## Table of minimum direct gap and mean nearest-neighbour distance for films with (110) faces

The table below lists the minimum direct gap and mean nearest-neighbour distance of 14 films with (110) faces, all of which I calculated with PBE in Quantum ESPRESSO 7.5.

\begin{tabular}{lrrrr}
\hline
crystal & crystal structure & film & minimum direct gap (eV) & mean nearest-neighbour distance (Å) \\
\hline
SiO2(110) & rutile & 9.0 Å & 3.57 & 1.746 \\
Ca3BN3(110) & P4/mmm & 10.1 Å & 0.81 & 1.892 \\
BP(110) & zinc blende & 8.0 Å & 1.15 & 1.928 \\
BeS(110) & zinc blende & 12.1 Å & 3.35 & 2.074 \\
CdO(110) & zinc blende & 3.6 Å & 1.06 & 2.104 \\
SnS2(110) & I-42d & 6.5 Å & 1.63 & 2.340 \\
CdS(110) & zinc blende & 12.4 Å & 1.45 & 2.523 \\
InP(110) & – & 8 Å, P at the surface & 1.21 & 2.557 \\
SnS(110) & Pnma & 3.8 Å & 1.14 & 2.592 \\
PbSnS2(110) & Pmc2\_1 & 8.9 Å & 1.31 & 2.646 \\
LiI(110) & rock salt & 8.5 Å & 3.79 & 2.753 \\
CdTe(110) & zinc blende & 4.7 Å & 1.92 & 2.789 \\
SnPb2S3(110) & I4/mmm & 8.9 Å & 0.74 & 2.866 \\
Sr2SeS(110) & P4/mmm & 6.2 Å & 2.67 & 3.005 \\
\hline
\end{tabular}

For these crystals, knowing the minimum direct gap does not tell me much about the mean nearest-neighbour distance. Of all the crystals in the table, LiI(110) has the largest minimum direct gap (3.79 eV) and SnPb2S3(110) the smallest (0.74 eV). Although the minimum direct gap of BP(110) (1.15 eV) hardly differs from that of SnS(110) (1.14 eV), the mean nearest-neighbour distance is 1.928 Å in one case and 2.592 Å in the other.